Computed maximum atomic spin moments for crystals that contain silicon

Listed below are the maximum atomic spin moments of 9 crystals that contain silicon, as calculated with r2SCAN in GPAW 26.7.0. The crystal structures had previously been relaxed with PBEsol. No calculation is required for the mean atomic mass, which is determined by the formula.

| crystal | mean atomic mass (u) | max. spin moment of an atom (μB) |
|---|---|---|
| HfCoNiSi2 (I-4m2) | 70.5 | 0.83 |
| Co5Ni3SiGe3 (P3m1) | 59.7 | 1.20 |
| CoNiSi (half-Heusler) | 48.6 | 1.63 |
| Fe6Si3Ge2Sn (P3m1) | 56.9 | 2.04 |
| MnSi (P2_13) | 41.5 | 2.08 |
| Fe6Si (R-3m) | 51.9 | 2.55 |
| Mn2CoNiSi2 (P-6m2) | 47.3 | 2.82 |
| MnNiSi (P6_3/mmc) | 47.2 | 2.86 |
| Li2MnSiO4 (I-42m) | 20.1 | 4.35 |

The largest maximum atomic spin moment in the table is found for Li2MnSiO4 (4.35 μB), and the smallest maximum atomic spin moment for HfCoNiSi2 (0.83 μB). Crystals with a higher mean atomic mass tend to have a smaller maximum atomic spin moment.

One deviation is seen for Mn2CoNiSi2 compared with MnSi: the mean atomic mass is higher for Mn2CoNiSi2 (47.3 u) than for MnSi (41.5 u), whereas the maximum atomic spin moment of Mn2CoNiSi2 (2.82 μB) is larger than that of MnSi (2.08 μB). For the remaining crystals the mean maximum atomic spin moment is 1.65 μB, whereas for the 4 crystals that contain manganese it is 3.03 μB.